Listed below are the band gaps of 12 crystals of four elements, as calculated in Quantum ESPRESSO 7.5 with optB88-vdW. The crystal structures used in these calculations had previously been relaxed with PBEsol. The mean atomic mass requires no calculation. It is obtained from the formula of each crystal.

| crystal | structure | band gap (eV) | mean atomic mass (u) |
|---|---|---|---|
| Zr2HfTiN4 | Pmm2 | 0.000 | 58.10 |
| AlGa2In5P8 | Pm | 0.841 | 61.77 |
| K3BaSe2Cl | P4/mmm | 0.767 | 64.00 |
| Ga5SbAs2N2 | P1 | 0.000 | 64.82 |
| K4AgAuP2 | Cm | 1.045 | 65.40 |
| Ta2Nb2VN5 | C2/m | 0.000 | 66.87 |
| Zr2HfTiN2 | Amm2 | 0.000 | 72.80 |
| Mg2Zn2Te3Se | R3m | 0.606 | 80.14 |
| Zr2HfRuN2 | Amm2 | 0.000 | 81.67 |
| Al2CdTe2Se2 | Ama2 | 0.615 | 82.79 |
| CsRbSnBr6 | F-43m | 1.137 | 90.72 |
| GePb4Te4Se | R3m | 0.535 | 149.08 |

The band gap does not appear to follow the mean atomic mass in any consistent way across this set of crystals. The 5 crystals that contain nitrogen have a mean band gap of 0.000 eV, against 0.792 eV for the remaining crystals.